We calculated the net spin moments per atom of 12 crystals that contain nickel with PBEsol, running GPAW 26.7.0, and the values are set out in the table below. The column with the mean atomic mass did not come from the calculations but from the formulas.

```
crystal                mean atomic mass (u)  net moment per atom (μB)
Fe7CoNi5Pd (P4mm)                        61                      1.65
MnCo4Ni3 (P-4m2)                         58                      1.40
Co3Ni (P6_3/mmc)                         59                      1.37
MnNi2Pt (Cmmm)                           92                      1.25
Fe2Co6Ni6PdPt (I-42m)                    70                      1.21
MnCoNi6 (P4/mmm)                         58                      1.09
Fe2Ni9Pt (Cmmm)                          70                      0.96
TiCoNiSnO6 (R3)                          38                      0.50
KNaNiF4 (I4mm)                           28                      0.29
Sr2NiMoO6 (Fm-3m)                        43                      0.20
Ni2CuPt12 (I4/m)                        168                      0.13
NiCu (CsCl type)                         61                      0.10
```

The net spin moment per atom ranged from 0.10 μB for NiCu to 1.65 μB for Fe7CoNi5Pd. In this table, knowing the net spin moment per atom of a crystal said little about its mean atomic mass. Splitting the table into the 6 crystals that contain cobalt and the rest gave mean values of the net spin moment per atom of 1.20 μB and 0.49 μB, respectively. Such calculations left open whether all these crystals could be made. Some of them had never existed except on paper.